The following data cover 13 crystals that contain niobium. For each, the table gives the elastic constant C44 and shear modulus, calculated with MACE-MPA-0 in MACE.

| crystal | C44 (GPa) | shear modulus (GPa) |
|---|---|---|
| Hf5NbC3N3 (P3m1) | 174 | 168.1 |
| NbP (WC type) | 147 | 115.6 |
| Zr5NbN6 (P-3m1) | 146 | 116.5 |
| TaNbV2C4 (P4/mmm) | 144 | 182.9 |
| NbSi6C7 (R3m) | 109 | 128.7 |
| Nb5CN4 (P-6m2) | 100 | 140.3 |
| K2NbVO6 (Fm-3m) | 93 | 105.4 |
| NbNi6Mo (P-6m2) | 80 | 89.5 |
| TaNbMnMo3 (R3m) | 52 | 66.8 |
| TaNbN2 (P3m1) | 42 | 42.8 |
| ScTi6Nb (P-6m2) | 31 | 23.6 |
| TiNbMo2 (Heusler) | 15 | 36.4 |
| TaNb (CsCl type) | 12 | 20.1 |

The elastic constant C44 and the shear modulus tend to go together here. Where the elastic constant C44 is higher, the shear modulus is mostly higher as well. Compare NbP with Nb5CN4: the elastic constant C44 of NbP is higher (147 GPa against 100 GPa), while its shear modulus is lower (115.6 GPa against 140.3 GPa). This runs against the tendency. The 4 crystals that contain carbon have a mean elastic constant C44 of 132 GPa. For the others the mean is 69 GPa.